## Minimum direct gaps in crystals of space group C2

This table gives calculated minimum direct gaps of 12 crystals of space group C2. The calculations were done with HSEsol in VASP 6.6.1. The crystal structures had been relaxed with PBE before these calculations. Mean atomic mass follows from the formula alone and is not a result of the calculations.

| crystal | minimum direct gap (eV) | mean atomic mass (u) |
|---|---|---|
| Si2SnO6 | 5.21 | 30.1 |
| LuScSi2O7 | 6.48 | 35.3 |
| SiGe2PbO8 | 3.17 | 42.4 |
| SnSiO4 | 4.46 | 35.1 |
| Au2SbAsO8 | 3.50 | 59.9 |
| ScInSi2O7 | 5.14 | 29.8 |
| In6SbAsP4 | 0.60 | 84.1 |
| Au2AsPO8 | 3.32 | 52.3 |
| Au2BiAsO8 | 2.58 | 67.2 |
| LuInSi2O7 | 5.04 | 41.6 |
| LuYSi2O7 | 6.33 | 39.3 |
| MgSc6HfO12 | 5.43 | 33.2 |

The minimum direct gap ranges from 0.60 eV for In6SbAsP4 to 6.48 eV for LuScSi2O7. A higher mean atomic mass tends to come with a smaller minimum direct gap. LuScSi2O7 and ScInSi2O7 go against this. LuScSi2O7 has the higher mean atomic mass (35.3 u against 29.8 u), yet its minimum direct gap, 6.48 eV, is larger than that of ScInSi2O7, 5.14 eV. Crystals that contain arsenic, 4 in number, average 2.50 eV in minimum direct gap, compared with 5.16 eV for the rest.